## Calculated estimated Vickers hardness and Debye temperature of crystals that contain aluminium

For 9 crystals that contain aluminium, the table gives the estimated Vickers hardness and Debye temperature obtained from PBE calculations in VASP.

```
crystal	structure	estimated Vickers hardness (GPa)	elastic Debye temperature (K)
Al2GaInSb4	I-42m	3.97	245.7
Al3InSb2AsP	Pmm2	4.75	302.8
Al4Sb2AsP	Cm	5.27	344.9
Ga3AlAs4	P3m1	5.98	333.7
Al3Ga2InP6	Cm	6.82	437.0
Al2Ga3InP6	Pm	6.89	422.2
AlGa2P3	I-4m2	7.50	455.8
InAlN2	Pmn2_1	12.12	543.1
AlB3P4	P-43m	15.44	834.9
```

Among these crystals, AlB3P4 has the highest Debye temperature, at 834.9 K, while Al2GaInSb4 has the lowest, at 245.7 K. The estimated Vickers hardness and the Debye temperature tend to rise together: crystals with a higher estimated Vickers hardness mostly show a higher Debye temperature. An exception is Ga3AlAs4 against Al4Sb2AsP: Ga3AlAs4 has the higher estimated Vickers hardness of the two (5.98 GPa against 5.27 GPa), yet its Debye temperature of 333.7 K is lower than that of Al4Sb2AsP (344.9 K).